Using Elk 10.4.9 with RPBE, we computed the band gaps of 9 crystals of two elements, and the table reports the results. Prior to these calculations, the structures were relaxed with PBEsol. The mean atomic mass is given for reference and follows from the formula, not from the calculations.

```json
[
  {"crystal": "BaS", "structure": "zinc blende", "band gap (eV)": 3.105, "mean atomic mass (u)": 84.70},
  {"crystal": "BaS", "structure": "P6_3/mmc", "band gap (eV)": 2.669, "mean atomic mass (u)": 84.70},
  {"crystal": "BaS", "structure": "NiAs type", "band gap (eV)": 2.522, "mean atomic mass (u)": 84.70},
  {"crystal": "ZnSe", "structure": "zinc blende", "band gap (eV)": 1.511, "mean atomic mass (u)": 72.18},
  {"crystal": "CsAu", "structure": "CsCl type", "band gap (eV)": 0.985, "mean atomic mass (u)": 164.94},
  {"crystal": "LiPd", "structure": "CsCl type", "band gap (eV)": 0.000, "mean atomic mass (u)": 56.68},
  {"crystal": "TiNb", "structure": "CsCl type", "band gap (eV)": 0.000, "mean atomic mass (u)": 70.39},
  {"crystal": "In2Pb", "structure": "antifluorite", "band gap (eV)": 0.000, "mean atomic mass (u)": 145.61},
  {"crystal": "RbW", "structure": "CsCl type", "band gap (eV)": 0.000, "mean atomic mass (u)": 134.65}
]
```

The 3 crystals that contain sulfur have a mean band gap of 2.765 eV, the others one of 0.416 eV. Within this table, the band gap and the mean atomic mass show no clear relation.